Calculated density, volume per atom and minimum direct gap of crystals that contain indium

Each of the 7 crystals that contain indium in the table was calculated with AM05 in Quantum ESPRESSO, and the columns give the resulting density, volume per atom and minimum direct gap.

```
crystal,structure,density (g/cm³),volume per atom (Å³),minimum direct gap (eV)
In2CdSe4,I-4,5.4,29.0,1.021
Cs2LiInCl6,Fm-3m,3.6,28.0,2.877
AlGaIn2S6,P-6m2,4.2,20.7,0.328
In2BP3,I-4m2,4.6,20.2,0.275
ScIn3N4,P-43m,6.1,15.2,1.172
MgIn2O4,spinel,5.9,12.8,1.944
InGaZnO4,R3m,6.4,11.7,1.207
```

The volume per atom generally runs against the density: a higher density mostly comes with a smaller volume per atom. Compare In2CdSe4 and AlGaIn2S6: the density is 5.4 g/cm³ for In2CdSe4 and 4.2 g/cm³ for AlGaIn2S6, yet the volume per atom of In2CdSe4, 29.0 Å³, is larger than that of AlGaIn2S6, 20.7 Å³. The larger volume per atom of In2CdSe4 does not make it the less dense crystal, because its atoms are heavier on average (93.99 u against 51.87 u for AlGaIn2S6). Since density is mean atomic mass over volume per atom, this difference in mass decides the comparison. The results say nothing about whether all of these crystals can be made, and some of them exist only on paper.